The table lists the ionisation energy, electron affinity and minimum direct gap of 13 films that contain indium, calculated with PBE in SIESTA. All calculations use structures relaxed earlier with PBEsol.

```
crystal           crystal structure                    film  ionisation energy (eV)  electron affinity (eV)  minimum direct gap (eV)
Sc3AlInN5(110)                 I4mm                   4.5 Å                     3.6                    2.84                    0.736
Ba3In2O6(101)                I4/mmm                   8.2 Å                     4.2                    3.05                    1.229
In2SbP(11-20)                   R3m                   4.4 Å                     4.9                    3.33                    1.766
In3SbAsP(11-20)                P3m1                   4.3 Å                     5.0                    3.40                    1.804
In2AsP(11-20)                  P3m1                   4.2 Å                     5.4                    3.41                    1.940
Al3In2As4P(010)                Imm2                   4.1 Å                     5.1                    3.42                    1.757
GaInSb2(11-20)                 P3m1                   8.9 Å                     4.6                    3.59                    1.239
AlIn2Cu3O6(010)                C2/m                   9.5 Å                     4.1                    3.71                    0.429
Al2InN3(10-10)                    –  8 Å, In at the surface                     4.5                    3.94                    0.606
InN(11-20)                 wurtzite                   3.5 Å                     5.4                    4.11                    1.497
In2SbAs(11-20)                  R3m                   6.7 Å                     4.6                    4.32                    0.628
Sc2GaInO6(10-10)              P-3m1                   5.8 Å                     5.8                    4.36                    1.829
GaInO3(100)                    C2/m                  12.7 Å                     6.6                    4.80                    1.841
```

The largest minimum direct gap belongs to In2AsP(11-20), the smallest to AlIn2Cu3O6(010). Where the minimum direct gap is larger, the ionisation energy is mostly higher as well.

In3SbAsP(11-20) runs against this: its minimum direct gap is larger than that of InN(11-20) (1.804 eV against 1.497 eV), but its ionisation energy is lower (5.0 eV against 5.4 eV). The 4 crystals that contain phosphorus have a mean minimum direct gap of 1.817 eV, the others one of 1.115 eV.